### Computed surface energy and mean nearest-neighbour distance for a set of films with (11-20) faces that contain oxygen

We calculated the surface energy and mean nearest-neighbour distance of 18 films with (11-20) faces that contain oxygen with r2SCAN, using the unnamed code, and the results are collected in the following table.

```json
[
  {"crystal": "SrZrO2(11-20)", "crystal structure": "R3m", "film": "7.3 Å", "surface energy (J/m²)": 0.52, "mean nearest-neighbour distance (Å)": 2.0948},
  {"crystal": "TiAlBi2O6(11-20)", "crystal structure": "R-3", "film": "8.3 Å", "surface energy (J/m²)": 0.78, "mean nearest-neighbour distance (Å)": 1.9445},
  {"crystal": "CaRu2O6(11-20)", "crystal structure": "P-31m", "film": "7.8 Å", "surface energy (J/m²)": 0.91, "mean nearest-neighbour distance (Å)": 1.9022},
  {"crystal": "SrTa2O6(11-20)", "crystal structure": "P-31m", "film": "10.6 Å", "surface energy (J/m²)": 1.01, "mean nearest-neighbour distance (Å)": 1.9745},
  {"crystal": "In2CO(11-20)", "crystal structure": "P3m1", "film": "7.4 Å", "surface energy (J/m²)": 1.03, "mean nearest-neighbour distance (Å)": 2.1317},
  {"crystal": "ScInCu2O4(11-20)", "crystal structure": "P-3m1", "film": "6.5 Å", "surface energy (J/m²)": 1.07, "mean nearest-neighbour distance (Å)": 1.8747},
  {"crystal": "GaBiTeO6(11-20)", "crystal structure": "P312", "film": "7.8 Å", "surface energy (J/m²)": 1.19, "mean nearest-neighbour distance (Å)": 1.9242},
  {"crystal": "CaSnO3(11-20)", "crystal structure": "R-3", "film": "5.5 Å", "surface energy (J/m²)": 1.25, "mean nearest-neighbour distance (Å)": 2.0536},
  {"crystal": "AlBiO3(11-20)", "crystal structure": "R3c", "film": "8.1 Å", "surface energy (J/m²)": 1.27, "mean nearest-neighbour distance (Å)": 1.9050},
  {"crystal": "Ga2CO(11-20)", "crystal structure": "R3m", "film": "6.6 Å", "surface energy (J/m²)": 1.29, "mean nearest-neighbour distance (Å)": 1.9088},
  {"crystal": "LuGaO3(11-20)", "crystal structure": "R3c", "film": "5.4 Å", "surface energy (J/m²)": 1.29, "mean nearest-neighbour distance (Å)": 1.9449},
  {"crystal": "Y2ScAlO6(11-20)", "crystal structure": "P-6m2", "film": "5.3 Å", "surface energy (J/m²)": 1.32, "mean nearest-neighbour distance (Å)": 1.9621},
  {"crystal": "NaTaO3(11-20)", "crystal structure": "R3c", "film": "8.2 Å", "surface energy (J/m²)": 1.40, "mean nearest-neighbour distance (Å)": 1.9897},
  {"crystal": "ScZnGaO4(11-20)", "crystal structure": "R3m", "film": "4.9 Å", "surface energy (J/m²)": 1.42, "mean nearest-neighbour distance (Å)": 1.9077},
  {"crystal": "Sc6TeO12(11-20)", "crystal structure": "R-3", "film": "9.2 Å", "surface energy (J/m²)": 1.44, "mean nearest-neighbour distance (Å)": 1.9636},
  {"crystal": "AlGaO3(11-20)", "crystal structure": "R-3", "film": "4.9 Å", "surface energy (J/m²)": 1.86, "mean nearest-neighbour distance (Å)": 1.8264},
  {"crystal": "NaCoO2(11-20)", "crystal structure": "R-3m", "film": "7.2 Å", "surface energy (J/m²)": 2.08, "mean nearest-neighbour distance (Å)": 1.9724},
  {"crystal": "Ti6NO2(11-20)", "crystal structure": "P-31m", "film": "10.2 Å", "surface energy (J/m²)": 2.75, "mean nearest-neighbour distance (Å)": 2.0392}
]
```

Of all entries, Ti6NO2(11-20) shows the highest surface energy, 2.75 J/m², and SrZrO2(11-20) the lowest, 0.52 J/m². We find no systematic dependence of the surface energy on the mean nearest-neighbour distance among these crystals. Although SrTa2O6(11-20) and NaCoO2(11-20) have nearly the same mean nearest-neighbour distance (1.9745 Å and 1.9724 Å), their surface energy differs markedly (1.01 J/m² and 2.08 J/m²).